The following table gathers calculated minimum optical phonon frequency, formation energy, maximum zone-centre phonon frequency without LO shift and mean nearest-neighbour distance for 12 crystals that contain nickel. The calculations were performed in UPET 0.3.1 at the PET-OMat-S level.

```
crystal             min. optical phonon at Γ (cm⁻¹)  formation energy (eV/atom)  max. phonon at Γ, no LO shift (cm⁻¹)  mean nearest-neighbour distance (Å)
ZrNiSi2 (Pmm2)                                  -50                       -0.49                                   467                                2.459
NiPt2Ge (Pmn2_1)                                 60                       -0.20                                   223                                2.508
V4Ni4Si3Sn (P-43m)                              130                       -0.26                                   360                                2.375
NiIrSiGe (Pm)                                    82                       -0.44                                   412                                2.398
LaZnNi2Si (I4mm)                                 50                       -0.55                                   349                                2.490
Ni2AgGe (Heusler)                               144                        0.01                                   212                                2.584
ZrMnNi2 (Amm2)                                  120                       -0.19                                   255                                2.505
Al5Ni2IrRu (Pmm2)                              -143                       -0.27                                   393                                2.463
YAl8Ni4 (I4/mmm)                                 95                       -0.60                                   396                                2.575
FeNiTe2 (P-3m1)                                  89                       -0.05                                   219                                2.603
Ni3Cu5Pt2 (C2/m)                                 79                       -0.09                                   259                                2.553
AlNi (WC type)                                  226                       -0.46                                   362                                2.480
```

On the whole, crystals with a higher maximum zone-centre phonon frequency without LO shift have a lower formation energy, though the tendency is not without exceptions. The tendency does not hold for NiIrSiGe and LaZnNi2Si. Although the maximum zone-centre phonon frequency without LO shift of NiIrSiGe is higher (412 cm⁻¹ as against 349 cm⁻¹), its formation energy of -0.44 eV/atom is higher than the -0.55 eV/atom of LaZnNi2Si. No crystal in the table exceeds Ni2AgGe in formation energy (0.01 eV/atom), and none falls below YAl8Ni4 (-0.60 eV/atom). With maximum zone-centre phonon frequencies without LO shift of 393 cm⁻¹ and 396 cm⁻¹, Al5Ni2IrRu and YAl8Ni4 are hardly distinguishable in this respect, yet the formation energy is -0.27 eV/atom for the one and -0.60 eV/atom for the other. For the other crystals the mean formation energy is -0.23 eV/atom, while for the 4 that contain silicon it is -0.43 eV/atom. In the table of phonon frequencies, a negative value denotes an imaginary frequency, which indicates that the structure is not stable in this form. Calculations of this kind do not reveal whether all of these crystals can actually be made, and some of them exist only on paper.